### Crystals that contain barium, with calculated densities of states near the Fermi level

Values of densities of states near the Fermi level for 7 crystals that contain barium. They were calculated in CP2K 2026.2 with PBE. Structures were relaxed with LDA before these calculations. The mean atomic mass is given for reference. It follows directly from the formula.

```
crystal	DOS within 0.2 eV of the Fermi level (states/eV per atom)	mean atomic mass (u)
BaFe2S4 (I4/m)	0.62	54
BaTaNb2O6 (Amm2)	0.32	60
Ba2HfNbO6 (P4/mmm)	0.25	64
BaSrNb2O6 (Fm-3m)	0.24	51
BaSrCuO3 (Imm2)	0.11	56
Ba2TiMnO6 (P4/mmm)	0.10	47
Ba2TaBiO6 (P4/mmm)	0.10	76
```

The mean atomic mass does not follow the density of states near the Fermi level in any clear way in these data.